The mean nearest-neighbour distance and surface energy shown here for 12 films that contain aluminium come from PET-OMat-S calculations run in UPET.

| crystal | crystal structure | film | mean nearest-neighbour distance (Å) | surface energy (J/m²) |
|---|---|---|---|---|
| Al2InN3(11-20) | P3m1 | 6.5 Å | 1.8823 | 1.553 |
| Mn2AlB2(100) | Cmmm | 8.6 Å | 2.0020 | 3.008 |
| AlGa2P3(100) | Imm2 | 3.9 Å | 2.3089 | 0.631 |
| CrAlCo2(110) | Heusler | 8.0 Å | 2.3834 | 2.295 |
| AlGa(100) | Aem2 | 4.6 Å | 2.5118 | 0.616 |
| Al4CuAu(110) | Cmme | 6.6 Å | 2.5419 | 0.838 |
| Al3GaSb3As(11-20) | R3m | 10.8 Å | 2.5979 | 0.508 |
| Li3Al2(0001) | R-3m | 4.7 Å | 2.6435 | 0.670 |
| AlSb(110) | zinc blende | 11.0 Å | 2.6826 | 0.548 |
| TiNbAl6(010) | C2/m | 9.5 Å | 2.6996 | 1.808 |
| AlAg3(100) | Pmmn | 6.9 Å | 2.8459 | 0.792 |
| AlAg(001) | I4_1/amd | 6.3 Å | 2.8752 | 0.925 |

There is no clear link between mean nearest-neighbour distance and surface energy among these crystals.